Computed band gaps for crystals of space group Cmcm

For 8 crystals of space group Cmcm, the table lists band gaps. These are calculated values, obtained with PBE in Quantum ESPRESSO 7.5. Bear in mind that the structures were relaxed with a different method, r2SCAN, before these runs. The mean atomic mass follows from the formula alone and needs no calculation of this kind.

\begin{tabular}{lrr}
\hline
crystal & mean atomic mass (u) & band gap (eV) \\
\hline
CsInCl2 & 79.7 & 1.65 \\
PbZrO3 & 69.3 & 2.16 \\
Ti3Sn & 65.6 & 0.00 \\
CsCuS2 & 65.1 & 0.97 \\
CsNaCl2 & 56.7 & 4.83 \\
RbCuS2 & 53.3 & 0.90 \\
Si3Ge & 39.2 & 0.47 \\
NaNbO3 & 32.8 & 1.86 \\
\hline
\end{tabular}

Comparing band gap with mean atomic mass across these crystals, I find no recognisable pattern.